# Calculated distance to the site's neighbours and change in volume per atom of point defects in crystals that contain nitrogen

This table gives calculated values of distance to the site's neighbours and change in volume per atom for 13 point defects in crystals that contain nitrogen. The calculations were done with LDA in VASP.

| crystal | crystal structure | defect | mean distance to neighbours (Å) | change in volume (%) |
|---|---|---|---|---|
| Al5Ga3N8 | Cm | Ge-doped, cell of 32 atoms | 1.951 | 1.1 |
| MgGeN2 | Pna2_1 | O-doped, cell of 32 atoms | 2.003 | 1.3 |
| Al2GaN3 | P3m1 | 8.33% Sc | 2.046 | 1.7 |
| Al5GaN6 | Cm | 20% Sn | 2.138 | 8.3 |
| Sc3InN4 | Cmmm | Sn-doped, cell of 32 atoms | 2.222 | -0.4 |
| Ga2InN3 | P3m1 | As-doped, cell of 24 atoms | 2.343 | 6.0 |
| MoN | P6_3/mmc | Sb-doped, cell of 32 atoms | 2.360 | 2.6 |
| ZrTaNb2N4 | P3m1 | Bi-doped, −2.4% biaxial strain in the (0001) plane, cell of 32 atoms | 2.365 | 1.6 |
| WMoN2 | P3m1 | 12.5% Sn | 2.372 | 2.1 |
| Al2PN | P3m1 | Si-doped, cell of 36 atoms | 2.387 | 3.5 |
| Ga3As2N | P3m1 | Se-doped, cell of 24 atoms | 2.463 | 0.8 |
| HfWN | P31m | P-doped, cell of 27 atoms | 2.529 | 3.7 |
| In4Sb3N | Amm2 | 16.7% Si | 2.560 | -3.7 |

The distance to the site's neighbours ranges from 1.951 Å for Ge-doped Al5Ga3N8 up to 2.560 Å for In4Sb3N with 16.7% Si. If you compare the change in volume per atom with the distance to the site's neighbours, you will not find any clear pattern here. The 4 crystals that contain aluminium have a mean distance to the site's neighbours of 2.131 Å, while the rest have a mean of 2.357 Å.